Calculated transverse speed of sound, volume per atom and heat capacity at 300 K for crystals that contain lead

The table lists transverse speed of sound, volume per atom and heat capacity at 300 K for 13 crystals that contain lead, all calculated with PET-OMAD-S in UPET.

| crystal | transverse speed of sound (km/s) | volume per atom (Å³) | isobaric heat capacity at 300 K (J/(K·mol of atoms)) |
|---|---|---|---|
| Na2CdPb (F-43m) | 1.31 | 24.774 | 26 |
| PbTiO3 (P4mm) | 2.32 | 12.635 | 21 |
| Sn3PbTe4 (Pm-3m) | 1.74 | 31.651 | 26 |
| SrW2PbO8 (I-4) | 1.88 | 14.638 | 20 |
| MgPb2S3 (P-3m1) | 2.42 | 22.833 | 25 |
| PbSb2O6 (P-31m) | 2.49 | 14.743 | 19 |
| Pb3Te2S (P-3m1) | 1.53 | 30.704 | 26 |
| CaPb3Te4 (Pm-3m) | 1.69 | 33.013 | 26 |
| Ca2Pb (antifluorite) | 1.74 | 35.538 | 26 |
| MgPbTeSe (R3m) | 1.92 | 26.868 | 25 |
| Mg4SiPb (P4/mmm) | 2.80 | 23.647 | 24 |
| CdPb2S3 (P-3m1) | 1.78 | 23.561 | 25 |
| PbCl2 (Pnma) | 1.25 | 25.641 | 25 |

In most pairs of crystals, the one with the higher heat capacity at 300 K had the lower transverse speed of sound. The comparison of Sn3PbTe4 with PbCl2 ran the other way. With 26 J/(K·mol of atoms) against 25 J/(K·mol of atoms), Sn3PbTe4 had the higher heat capacity at 300 K, yet its transverse speed of sound of 1.74 km/s was higher than the 1.25 km/s of PbCl2. Of the crystals listed, 3 contain magnesium. Their mean transverse speed of sound was 2.38 km/s, that of the others 1.77 km/s.